Computed distance to the site's neighbours and change in volume per atom of point defects in crystals that contain silicon

Each row of the table is one of 17 point defects in crystals that contain silicon, and the columns give the distance to the site's neighbours and change in volume per atom. All values come from calculations with PBEsol, run in Quantum ESPRESSO.

\begin{tabular}{lrrrr}
\hline
crystal & crystal structure & defect & mean distance to neighbours (Å) & change in volume (\%) \\
\hline
Si & diamond & Al-doped, cell of 32 atoms & 2.4221 & 0.763 \\
SiGe7 & R3m & 3.57\% As & 2.4900 & 1.115 \\
NbSiC2 & R3m & Ga-doped, cell of 28 atoms & 2.0727 & 1.230 \\
Si2GeN4 & Pm & Al-doped, cell of 28 atoms & 1.8398 & 1.631 \\
SiC & R3m & 20\% N & 1.8708 & -1.380 \\
NbSiAs & P4/nmm & Al-doped, cell of 24 atoms & 2.5841 & 0.762 \\
Si3Ge2Sn2C3 & P3m1 & B-doped, cell of 30 atoms & 1.9404 & 0.540 \\
Si7Sn & P-4m2 & P-doped, cell of 32 atoms & 2.3407 & -0.778 \\
ZrSiC2 & P3m1 & 16.7\% V & 1.9843 & -3.118 \\
Ti3Co3SiGe2 & P-62m & 25\% As & 2.5051 & -0.169 \\
Si4SnC5 & P3m1 & N-doped, cell of 40 atoms & 1.9567 & -0.440 \\
Ca3SiO & Imma & 25\% N & 2.3154 & 1.197 \\
Si3N4 & P31c & S-doped, cell of 28 atoms & 2.1732 & 2.666 \\
Ti5Si3 & P6\_3/mcm & 8.33\% Ge & 2.7184 & 0.330 \\
NiSi2 & fluorite & 12.5\% Co & 2.2982 & -1.117 \\
CaSi & Cmcm & Sc-doped, cell of 32 atoms & 3.3708 & -1.765 \\
Si2GeSn & R3m & Ga-doped, cell of 28 atoms & 2.3871 & -2.199 \\
\hline
\end{tabular}

- There is no clear connection between the distance to the site's neighbours and the change in volume per atom among these crystals.
- The change in volume per atom ranges from -3.118 % for ZrSiC2 with 16.7% V to 2.666 % for S-doped Si3N4.
- ZrSiC2 with 16.7% V and N-doped Si4SnC5 have nearly the same distance to the site's neighbours (1.9843 Å and 1.9567 Å), but clearly different values of the change in volume per atom: -3.118 % and -0.440 %.